We calculated the lattice parameter a and band gap of 8 crystals of space group P-4m2 that contain phosphorus with MS2 in GPAW, and the table collects the results.

| crystal | a (Å) | band gap (eV) |
|---|---|---|
| AlInP2 | 4.01 | 1.9 |
| Al2AsP | 3.94 | 1.6 |
| Ga2AsP | 3.95 | 1.5 |
| GaIn2BP4 | 3.78 | 0.9 |
| GaBP2 | 3.49 | 0.7 |
| Na2InCuP2 | 4.06 | 0.4 |
| AlSbP2 | 3.94 | 0.0 |
| Na2InAuP2 | 4.17 | 0.0 |

No clear link between band gap and lattice parameter a can be seen in these values.